# Calculated values of change in volume per atom and substitution energy for phosphorus-doped crystals that contain selenium

Calculations with PET-OMat-S+D3(BJ) in UPET supply the change in volume per atom and substitution energy of 16 phosphorus-doped crystals that contain selenium, and the table collects the results.

```
crystal     crystal structure                                                                defect  change in volume (%)  substitution energy (eV)
HfSeS                    P3m1   P-doped, +1.5% biaxial strain in the (0001) plane, cell of 27 atoms                 -0.06                     2.372
WMoSe2S2                 P3m1   P-doped, −1.5% biaxial strain in the (0001) plane, cell of 24 atoms                 -0.36                     1.498
MgZnSe2                  R-3m                                             P-doped, cell of 52 atoms                 -0.18                     1.740
W2TeSe3                  P3m1                                             P-doped, cell of 24 atoms                 -1.76                    -0.157
Sb4Te3Se3                 P-1                                             P-doped, cell of 30 atoms                 -1.70                     1.085
Sb3TeSe2                P-3m1                                             P-doped, cell of 48 atoms                 -1.32                     0.703
Mo4TeSeS6                P3m1                                             P-doped, cell of 36 atoms                 -0.47                     1.508
Ga4TeSe2S                P3m1                                             P-doped, cell of 32 atoms                 -0.57                     1.299
Zn2SeS                 P6_3mc                                             P-doped, cell of 32 atoms                  0.48                     1.997
Ga2SeS                 P6_3mc   P-doped, −1.5% biaxial strain in the (0001) plane, cell of 32 atoms                 -0.79                     1.659
BiSbTeSe2                  Cm                                             P-doped, cell of 30 atoms                 -2.14                     1.190
Zn3Cd2SeS4                R3m                                             P-doped, cell of 30 atoms                  0.43                     2.120
Zr2Hf3Se10              P-3m1                                             P-doped, cell of 45 atoms                 -0.64                     1.885
Ga2TeSe                   R3m   P-doped, −1.2% biaxial strain in the (0001) plane, cell of 28 atoms                 -1.32                     1.039
MoSe2                     R3m  P-doped, −0.75% biaxial strain in the (0001) plane, cell of 36 atoms                 -0.49                     0.913
W2Mo2SeS7                  Cm                                             P-doped, cell of 24 atoms                 -0.31                     1.492
```

The two ends of the table in substitution energy are P-doped HfSeS, with 2.372 eV, and P-doped W2TeSe3, with -0.157 eV, the former having the highest substitution energy and the latter the lowest substitution energy. A general trend links the two properties, in that a higher substitution energy usually comes with a larger change in volume per atom. Compare P-doped Zr2Hf3Se10 with P-doped W2Mo2SeS7: P-doped Zr2Hf3Se10 has the higher substitution energy, 1.885 eV against 1.492 eV, while its change in volume per atom of -0.64 % is smaller than the -0.31 % of P-doped W2Mo2SeS7. Likewise, P-doped BiSbTeSe2 has a higher substitution energy than P-doped Sb3TeSe2, at 1.190 eV compared with 0.703 eV, and yet the change in volume per atom of P-doped BiSbTeSe2 (-2.14 %) is smaller than that of P-doped Sb3TeSe2 (-1.32 %). Grouping the table in two, the 7 crystals that contain tellurium reach a mean substitution energy of 0.952 eV, and the other crystals one of 1.742 eV. The defects considered here are neutral, and their energies refer to atoms exchanged with the pure elements.